The table lists the change in volume per atom, distance to the site's neighbours and gap between filled and empty levels of 8 point defects in crystals that contain oxygen, all calculated with r2SCAN in VASP 6.6.1.

```
crystal	crystal structure	defect	change in volume (%)	mean distance to neighbours (Å)	gap between filled and empty levels (eV)
Mn3O4	I4_1/amd	8.33% Zn	-1.053	1.989	0.55
BaNaHfNbO6	F-43m	Ta-doped, cell of 40 atoms	0.043	1.994	2.97
BPO4	I-4	Cd-doped, cell of 30 atoms	15.905	2.111	0.00
HfZn2SnO6	R3	Cd-doped, cell of 40 atoms	1.486	2.162	3.23
Zr3GeO8	I-42m	Lu-doped, cell of 24 atoms	1.675	2.175	0.00
ZnMoO4	P2/c	Ag-doped, cell of 24 atoms	3.544	2.217	0.04
La2O3	P-3m1	Y-doped, cell of 30 atoms	-1.468	2.428	4.28
Ba3Zr2O7	I4/mmm	P-doped, cell of 24 atoms	5.361	2.680	0.00
```

Crystals with a larger change in volume per atom mostly had a smaller gap between filled and empty levels. One counterexample was Cd-doped HfZn2SnO6, whose change in volume per atom of 1.486 % was larger than that of Mn3O4 with 8.33% Zn, at -1.053 %. Its gap between filled and empty levels, 3.23 eV, was nevertheless larger than the 0.55 eV found for Mn3O4 with 8.33% Zn.